## Comparing density, effective electron mass, effective hole mass and volume per atom among crystals of three elements

Below, 9 crystals of three elements are compared by their density, effective electron mass, effective hole mass and volume per atom, each calculated with PBE as implemented in GPAW.

| crystal | density (g/cm³) | electron mass (mₑ) | hole mass (mₑ) | volume per atom (Å³) |
|---|---|---|---|---|
| WSO6 (R-3) | 6.3 | 0.99 | 2.8 | 10.271 |
| ZrHfO4 (R-3m) | 8.4 | 0.89 | 0.7 | 11.046 |
| HfGe3F10 (Pmmm) | 5.6 | 0.54 | 1.8 | 12.481 |
| CaCO3 (R-3c) | 2.6 | 1.80 | 2.7 | 12.691 |
| Mn3ZnF8 (P2/m) | 4.0 | 0.49 | 3.7 | 13.335 |
| Zn3TeO2 (Cmc2_1) | 6.0 | 0.11 | 0.8 | 16.427 |
| Li4SeS (R-3m) | 2.3 | 0.39 | 0.6 | 16.898 |
| Mg3Te2Se (P-6m2) | 4.5 | 0.36 | 0.4 | 25.076 |
| Rb3I2Br (P-3m1) | 3.3 | 0.36 | 1.5 | 49.261 |

The largest volume per atom in the table belongs to Rb3I2Br (49.261 Å³), and the smallest to WSO6 (10.271 Å³). In this set the effective electron mass and the volume per atom pull in opposite directions: where the effective electron mass is larger, the volume per atom is mostly smaller.

Not every crystal follows this pattern. Compare CaCO3 and ZrHfO4, whose effective electron mass values are 1.80 mₑ and 0.89 mₑ, respectively. Although the effective electron mass of CaCO3 is larger, its volume per atom (12.691 Å³) is larger than that of ZrHfO4 (11.046 Å³). Of the crystals in the table, 4 contain oxygen. Their mean volume per atom is 12.609 Å³, against 23.410 Å³ for the others.